Below are 11 crystals of three elements with their longitudinal speed of sound, mean nearest-neighbour distance, elastic constant C33 and bulk modulus. All values were calculated in UPET 0.3.1 at the PET-OMat-S level.

| crystal | longitudinal speed of sound (km/s) | mean nearest-neighbour distance (Å) | C33 (GPa) | bulk modulus (GPa) |
|---|---|---|---|---|
| InBN2 (P-4m2) | 7.360 | 1.7933 | 388 | 198.54 |
| Co3SiGe (P-6m2) | 5.837 | 2.2855 | 325 | 175.49 |
| Zr2BC (R-3m) | 7.115 | 2.3779 | 270 | 180.58 |
| CoNiGe4 (R-3m) | 4.758 | 2.4440 | 162 | 123.26 |
| NbCo4W (P-6m2) | 5.493 | 2.4677 | 352 | 214.82 |
| SiGe4Sn (P3m1) | 4.600 | 2.4926 | 118 | 53.62 |
| LiIn3Pt2 (R3m) | 3.171 | 2.7194 | 95 | 74.67 |
| GaAuBi2 (P3m1) | 2.220 | 2.7946 | 70 | 37.26 |
| Hg7Te5Se2 (R3m) | 2.671 | 2.8093 | 61 | 34.00 |
| ThCoSn (P-62m) | 4.023 | 2.8490 | 172 | 108.27 |
| SrMgGe (P-6m2) | 3.947 | 2.9593 | 28 | 31.83 |

InBN2 has the highest elastic constant C33, at 388 GPa. SrMgGe has the lowest, at 28 GPa. There is a general tendency here for a higher elastic constant C33 to go with a higher bulk modulus. Compare InBN2 with NbCo4W: InBN2 has the higher elastic constant C33 (388 GPa against 352 GPa) but the lower bulk modulus (198.54 GPa against 214.82 GPa).